# Computed band gaps across crystals of space group I-42d

For 7 crystals of space group I-42d, we calculated band gaps with LDA, using Quantum ESPRESSO 7.5. The results are given in the following table. The geometries were taken from an earlier relaxation with HSE06. Only the mean atomic mass is not a calculated quantity here. It is fixed by the formula.

| crystal | band gap (eV) | mean atomic mass (u) |
|---|---|---|
| MgPbP2 | 0.338 | 73.4 |
| AlCuSe2 | 0.829 | 62.1 |
| MgSiAs2 | 1.134 | 50.6 |
| AlCuTe2 | 0.980 | 86.4 |
| Ga2GeS | 0.456 | 61.0 |
| CaPbP2 | 0.723 | 77.3 |
| CdGeP2 | 0.605 | 61.7 |

Of all entries, MgPbP2 shows the smallest band gap, 0.338 eV, and MgSiAs2 the largest, 1.134 eV. In this table, the mean atomic mass and the band gap show no clear relation to each other. The mean atomic mass is almost equal for AlCuSe2 (62.1 u) and Ga2GeS (61.0 u), whereas the band gap is 0.829 eV for the former and 0.456 eV for the latter.